# Basal-plane product of resistivity and mean free path, volume per atom, density and Drude plasma energy for a set of crystals of space group I4mm

This entry records calculated basal-plane product of resistivity and mean free path, volume per atom, density and Drude plasma energy for 10 crystals of space group I4mm. All values were obtained with r2SCAN as implemented in the unnamed code.

```
crystal,basal-plane product of resistivity and mean free path (×10⁻¹⁶ Ω m²),volume per atom (Å³),density (g/cm³),Drude plasma energy (eV)
SrMg2InSn,21.1,27.9,4.4,4.0
LaRuSi3,20.7,18.1,5.9,4.3
SrMg2InGe,19.4,25.5,4.2,4.1
BaAl3Cu,11.9,22.0,4.3,5.0
SnSb,10.3,30.4,6.6,6.9
SrMg2ZnIn,10.2,26.0,4.0,6.0
TaWMo,9.3,16.4,15.6,6.8
NbMo2CN2,6.4,10.8,8.3,5.1
HfNbVN3,4.9,10.6,9.5,6.4
TiNbVN3,4.6,9.7,6.6,6.5
```

Crystals with a larger basal-plane product of resistivity and mean free path tend to have a larger volume per atom as well. LaRuSi3 and SnSb run against this tendency. LaRuSi3 has the larger basal-plane product of resistivity and mean free path of the two (20.7 ×10⁻¹⁶ Ω m² against 10.3 ×10⁻¹⁶ Ω m²), yet its volume per atom is smaller (18.1 Å³ against 30.4 Å³). SrMg2InSn and LaRuSi3 have nearly the same basal-plane product of resistivity and mean free path (21.1 ×10⁻¹⁶ Ω m² and 20.7 ×10⁻¹⁶ Ω m²) but clearly different values of the volume per atom (27.9 Å³ and 18.1 Å³).